## Volume per atom and minimum direct gap in a set of crystals of space group P4mm

Using the unnamed code with r2SCAN, the volume per atom and minimum direct gap of 7 crystals of space group P4mm were calculated, and they are listed in the following table.

| crystal | volume per atom (Å³) | minimum direct gap (eV) |
|---|---|---|
| CaTiO3 | 11.740 | 3.3 |
| MgHfO3 | 13.703 | 3.0 |
| Sr2ZrTiO6 | 13.192 | 2.7 |
| La2AsClF2 | 20.378 | 0.6 |
| Pb2SeS | 28.234 | 0.6 |
| La2SbClF2 | 22.229 | 0.5 |
| La2BiClF2 | 22.761 | 0.5 |

For the 3 crystals that contain oxygen, the mean minimum direct gap comes to 3.0 eV. The remaining crystals have a mean of 0.6 eV. As a tendency, the volume per atom decreases as the minimum direct gap increases, so crystals with a larger minimum direct gap mostly show a smaller volume per atom. An exception is Pb2SeS, whose minimum direct gap of 0.6 eV is larger than that of La2SbClF2 (0.5 eV), while its volume per atom, 28.234 Å³, is larger than that of La2SbClF2, 22.229 Å³.

These calculations do not show whether all of these crystals can be made, and some of them exist only on paper.